### Table of volume per atom and formation energy for crystals that contain iridium

The volume per atom and formation energy given here for 7 crystals that contain iridium are results of r2SCAN+SOC calculations carried out with the unnamed plane-wave code. It cannot be concluded from these calculations that all of the crystals can be made. Several exist only on paper.

| crystal | structure | volume per atom (Å³) | formation energy (eV/atom) |
|---|---|---|---|
| PdIrGe2 | P2_1/c | 15.808 | -0.4038 |
| PdIrGe2 | Pmc2_1 | 15.848 | -0.4004 |
| CeIr5 | P6/mmm | 17.357 | -0.3892 |
| AlIrWMo | Pmmm | 14.832 | -0.2923 |
| PtIrWMo | Pmmm | 14.972 | -0.2735 |
| IrRuSiGe | P4mm | 13.492 | -0.2582 |
| Ir3Ge | I4/mcm | 14.287 | -0.0739 |

Among the crystals listed, the volume per atom is largest for CeIr5 at 17.357 Å³ and smallest for IrRuSiGe at 13.492 Å³. The formation energy mostly decreases as the volume per atom increases. CeIr5 does not follow this tendency. Compared with PdIrGe2 (P2_1/c), it has the larger volume per atom (17.357 Å³ against 15.808 Å³), but the higher formation energy (-0.3892 eV/atom against -0.4038 eV/atom).